# Data on effective hole mass, band gap and effective electron mass for crystals of space group R3

Calculations with PBEsol in VASP gave the effective hole mass, band gap and effective electron mass shown here for 6 crystals of space group R3. The crystal structures were relaxed beforehand with PBE.

\begin{tabular}{lrrr}
\hline
crystal & hole mass (mₑ) & band gap (eV) & electron mass (mₑ) \\
\hline
Zn2SiSnO6 & 2.8 & 1.77 & 0.227 \\
Mg2SiGeO6 & 2.2 & 4.34 & 0.385 \\
Li2TaAsO6 & 2.2 & 2.65 & 0.724 \\
AlGaIn2O6 & 1.7 & 1.91 & 0.212 \\
Ga7Sb3P4 & 0.1 & 0.55 & 0.039 \\
Ga7Sb3AsP3 & 0.1 & 0.37 & 0.026 \\
\hline
\end{tabular}

Crystals with a larger band gap tend to have a larger effective electron mass. The tendency does not hold in every case. Compare Mg2SiGeO6 and Li2TaAsO6: the former has the larger band gap (4.34 eV against 2.65 eV), but its effective electron mass is smaller (0.385 mₑ against 0.724 mₑ).